This table lists the elastic constant C33 and maximum zone-centre phonon frequency without LO shift of 7 crystals that contain sulfur. We calculate all values with MACE-MPA-0 in MACE 0.3.16.

<table>
<tr><th>crystal</th><th>C33 (GPa)</th><th>max. phonon at Γ, no LO shift (cm⁻¹)</th></tr>
<tr><td>LaFePS (P4/nmm)</td><td>199</td><td>353.3</td></tr>
<tr><td>Zn5TeSe2S2 (R3m)</td><td>108</td><td>292.9</td></tr>
<tr><td>MnMoCS (P-6m2)</td><td>209</td><td>372.4</td></tr>
<tr><td>Ta5NbFe2S12 (P321)</td><td>219</td><td>378.8</td></tr>
<tr><td>Zn2HgS3 (P6_3mc)</td><td>118</td><td>311.4</td></tr>
<tr><td>MgPbS2 (P3m1)</td><td>71</td><td>288.1</td></tr>
<tr><td>VAgS3 (R3c)</td><td>64</td><td>328.0</td></tr>
</table>

A higher maximum zone-centre phonon frequency without LO shift generally goes with a higher elastic constant C33 in this table. Compare VAgS3 with Zn5TeSe2S2: VAgS3 has a higher maximum zone-centre phonon frequency without LO shift (328.0 cm⁻¹ against 292.9 cm⁻¹), and still its elastic constant C33 is lower (64 GPa against 108 GPa).